For 21 films that contain copper, surface energy and work function were calculated with r2SCAN, using GPAW 26.7.0. The results are tabulated below.

```
crystal          crystal structure    film  surface energy (J/m²)  work function (eV)
CuO(101)                  P4_2/mmc  15.1 Å                    0.8               5.443
CuSiAsS(11-20)                 R3m   5.6 Å                    0.7               5.362
Cu2AsCl(11-20)                P3m1  10.0 Å                    0.0               5.314
AlCu3Pt4(100)               I4/mmm   9.9 Å                    1.9               5.031
Cu5Pt(001)                    P2/m  12.5 Å                    1.7               4.896
AlCu3(100)                    Pmmn   8.3 Å                    1.5               4.877
Cu3Ag(111)              Cu3Au type   6.4 Å                    1.3               4.767
Al3NiCuPt(110)                P4mm   6.3 Å                    1.3               4.749
CuRhO2(11-20)                 R-3m   4.6 Å                    1.6               4.694
NiCu6(100)                    C2/m  12.4 Å                    1.7               4.637
NiCuSb2(10-10)               P-3m1  14.0 Å                    0.7               4.592
Ni2Cu5(100)                   C2/m   8.2 Å                    2.0               4.585
Al4CuPt(11-20)                R-3m   6.2 Å                    1.5               4.536
NiCu5(100)                    C2/m  11.3 Å                    1.8               4.508
CuAuSnBi(11-20)               P3m1   8.7 Å                    0.6               4.490
Al3Cu(111)              Cu3Au type   4.5 Å                    0.9               4.312
AlCuRu(110)           half-Heusler   4.0 Å                    1.4               4.252
Nb2Al3Cu(10-10)           P6_3/mmc   8.8 Å                    2.2               4.218
Zr2Cu(110)                  I4/mmm   6.8 Å                    1.8               3.874
Mg2Cu(010)                    Fddd   8.9 Å                    1.1               3.766
SrCu2As2(100)               I4/mmm   4.1 Å                    0.9               3.408
```

The table gives no clear connection between surface energy and work function. The highest surface energy in the table belongs to Nb2Al3Cu(10-10) (2.2 J/m²), the lowest to Cu2AsCl(11-20) (0.0 J/m²). For the 3 crystals that contain arsenic, the mean surface energy comes to 0.5 J/m². The other crystals give 1.4 J/m².